## Films with (0001) faces, mean nearest-neighbour distance and surface energy from calculation

For 15 films with (0001) faces, mean nearest-neighbour distance and surface energy were computed at the PBE level using CP2K 2026.2 and are summarized in the table.

```json
[
  {"crystal": "LaCl3(0001)", "crystal structure": "P6_3/m", "film": "8.7 Å", "mean nearest-neighbour distance (Å)": 2.82, "surface energy (J/m²)": 0.31},
  {"crystal": "Sc3Cd(0001)", "crystal structure": "P6_3/mmc", "film": "7.8 Å", "mean nearest-neighbour distance (Å)": 3.13, "surface energy (J/m²)": 1.19},
  {"crystal": "Ti3In(0001)", "crystal structure": "P6_3/mmc", "film": "4.7 Å", "mean nearest-neighbour distance (Å)": 2.73, "surface energy (J/m²)": 1.58},
  {"crystal": "NbGe2(0001)", "crystal structure": "P6_222", "film": "6.8 Å", "mean nearest-neighbour distance (Å)": 2.70, "surface energy (J/m²)": 1.76},
  {"crystal": "Al2O3(0001)", "crystal structure": "R-3c", "film": "10.8 Å", "mean nearest-neighbour distance (Å)": 1.82, "surface energy (J/m²)": 1.59},
  {"crystal": "Rh2O3(0001)", "crystal structure": "R-3c", "film": "9.4 Å", "mean nearest-neighbour distance (Å)": 2.00, "surface energy (J/m²)": 1.23},
  {"crystal": "TaGe2(0001)", "crystal structure": "P6_222", "film": "11.2 Å", "mean nearest-neighbour distance (Å)": 2.61, "surface energy (J/m²)": 1.73},
  {"crystal": "CO2(0001)", "crystal structure": "P3_121", "film": "4.6 Å", "mean nearest-neighbour distance (Å)": 1.30, "surface energy (J/m²)": -1.10},
  {"crystal": "In2O3(0001)", "crystal structure": "R-3c", "film": "14.6 Å", "mean nearest-neighbour distance (Å)": 2.13, "surface energy (J/m²)": 1.05},
  {"crystal": "LiAg2(0001)", "crystal structure": "P-3m1", "film": "6.8 Å", "mean nearest-neighbour distance (Å)": 2.73, "surface energy (J/m²)": 0.60},
  {"crystal": "Ru(0001)", "crystal structure": "hcp", "film": "8.6 Å", "mean nearest-neighbour distance (Å)": 2.61, "surface energy (J/m²)": 2.68},
  {"crystal": "Hf3Sb(0001)", "crystal structure": "P6_3/mmc", "film": "7.7 Å", "mean nearest-neighbour distance (Å)": 3.07, "surface energy (J/m²)": 1.22},
  {"crystal": "GeO2(0001)", "crystal structure": "P3_221", "film": "5.7 Å", "mean nearest-neighbour distance (Å)": 1.71, "surface energy (J/m²)": 1.52},
  {"crystal": "La2O3(0001)", "crystal structure": "P-3m1", "film": "18.1 Å", "mean nearest-neighbour distance (Å)": 2.45, "surface energy (J/m²)": 0.67},
  {"crystal": "MoSi2(0001)", "crystal structure": "P6_222", "film": "13.1 Å", "mean nearest-neighbour distance (Å)": 2.51, "surface energy (J/m²)": 2.01}
]
```

Among the listed crystals, mean nearest-neighbour distance is largest for Sc3Cd(0001) (3.13 Å) and smallest for CO2(0001) (1.30 Å). Within this table, surface energy does not follow mean nearest-neighbour distance in any evident way.